The table below gives the mean nearest-neighbour distance and density of 11 crystals that contain mercury. All values were obtained from PBEsol calculations carried out in GPAW.

```
crystal     structure  mean nearest-neighbour distance (Å)  density (g/cm³)
AlAuHg2S4       I-42m                                2.373              6.8
NaAlHg2S4       I-42m                                2.389              5.0
Zn3HgTe2S2       P3m1                                2.427              6.0
ZnHg3S4            Cm                                2.437              6.9
Tl2HgBiF6       Fm-3m                                2.471              7.6
ZnCdHgSe3        Imm2                                2.547              6.5
Hg2PbP2          Cmcm                                2.565              9.6
CuAgHg           Imma                                2.674             12.2
HgTe           P6_3mc                                2.819              7.9
CdHg2          P6/mmm                                2.976             12.5
HgTe        rock salt                                3.003             10.1
```

The mean nearest-neighbour distance and the density broadly increase together across the table. Zn3HgTe2S2 and AlAuHg2S4 depart from this pattern: with 2.427 Å against 2.373 Å, Zn3HgTe2S2 has the larger mean nearest-neighbour distance, yet its density of 6.0 g/cm³ is lower than the 6.8 g/cm³ found for AlAuHg2S4. At 12.5 g/cm³, the density of CdHg2 is the highest in the set. The lowest value, 5.0 g/cm³, belongs to NaAlHg2S4. ZnCdHgSe3 and Hg2PbP2 are almost indistinguishable in mean nearest-neighbour distance (2.547 Å against 2.565 Å), yet their density differs substantially, being 6.5 g/cm³ for ZnCdHgSe3 and 9.6 g/cm³ for Hg2PbP2. Averaged over the 4 crystals that contain sulfur, the density is 6.2 g/cm³. For the other crystals the mean is 9.5 g/cm³.